### Volume per atom and minimum optical phonon frequency across crystals that contain carbon

For 7 crystals that contain carbon I calculated the volume per atom and minimum optical phonon frequency with PET-MAD-S 1.6, using UPET, and collected the results below.

```
crystal    structure  volume per atom (Å³)  min. optical phonon at Γ (cm⁻¹)
Ti2CN         P4/mmm                  9.88                           250.43
ZrHf3C4       P4/mmm                 12.66                           101.42
Hf2Nb2VC5        R3m                 11.27                            92.01
Zr3Ta2CN4     I4/mmm                 11.72                            21.34
Li2Mg2CS        P4mm                 15.96                          -144.64
SrMgC4          Cmmm                 16.91                          -153.94
BaMgC4          Cmmm                 19.39                          -242.20
```

The highest minimum optical phonon frequency belongs to Ti2CN (250.43 cm⁻¹), the lowest to BaMgC4 (-242.20 cm⁻¹). Minimum optical phonon frequency and volume per atom tend to move in opposite directions here. The crystals with a higher minimum optical phonon frequency mostly show a smaller volume per atom.

This does not hold for ZrHf3C4 and Hf2Nb2VC5, though: the minimum optical phonon frequency of ZrHf3C4 is higher (101.42 cm⁻¹ compared with 92.01 cm⁻¹), yet its volume per atom is larger than that of Hf2Nb2VC5 (12.66 Å³ compared with 11.27 Å³). Averaged over the 3 crystals that contain magnesium, the minimum optical phonon frequency is -180.26 cm⁻¹. For the rest it is 116.30 cm⁻¹. Phonon frequencies are listed below. The negative ones are imaginary frequencies, which means this form of the structure is not stable.